The mean nearest-neighbour distance and net spin moment per atom of 13 crystals that contain lithium were calculated with PBEsol in VASP and are gathered in the table that follows. The column of mean atomic masses is derived from the formulas and is independent of the calculations.

| crystal | mean nearest-neighbour distance (Å) | mean atomic mass (u) | net moment per atom (μB) |
|---|---|---|---|
| Li2FeO3 (Cmc2_1) | 1.8097 | 20 | 0.00 |
| Li2HfVO4 (P4/mmm) | 2.0310 | 38 | 0.23 |
| Li12ReMoN8 (P-4m2) | 1.9672 | 22 | 0.05 |
| Li2TaOsO6 (R3) | 1.9606 | 48 | 0.21 |
| Li2CoNiO4 (Imma) | 1.9391 | 24 | 0.12 |
| LiPrSO (P4/nmm) | 2.3523 | 49 | 0.50 |
| Li2FeCoO4 (C2/m) | 1.9512 | 24 | 0.12 |
| Cs2LiMnF6 (Fm-3m) | 2.2016 | 44 | 0.40 |
| Li2FeO4 (Cmcm) | 1.7531 | 19 | 0.29 |
| LiVNCl (P-6m2) | 2.1806 | 27 | 0.09 |
| Li4Mn4As3P (Amm2) | 2.4336 | 42 | 0.50 |
| Li3Ni3TeO8 (R-3m) | 1.9857 | 30 | 0.33 |
| Li2Cr2CS (P4mm) | 2.1633 | 27 | 0.08 |

As a rule, though with exceptions, a crystal whose net spin moment per atom is larger also has a higher mean atomic mass. Not every pair follows it, however. For Li2FeO4 the net spin moment per atom is 0.29 μB and for Li2Cr2CS it is 0.08 μB, so Li2FeO4 has the larger net spin moment per atom, but its mean atomic mass of 19 u is lower than the 27 u found for Li2Cr2CS. Another departure from the trend appears with Li3Ni3TeO8 and Li2TaOsO6. Although the net spin moment per atom of Li3Ni3TeO8 is larger (0.33 μB compared with 0.21 μB for Li2TaOsO6), its mean atomic mass (30 u) is lower than that of Li2TaOsO6 (48 u).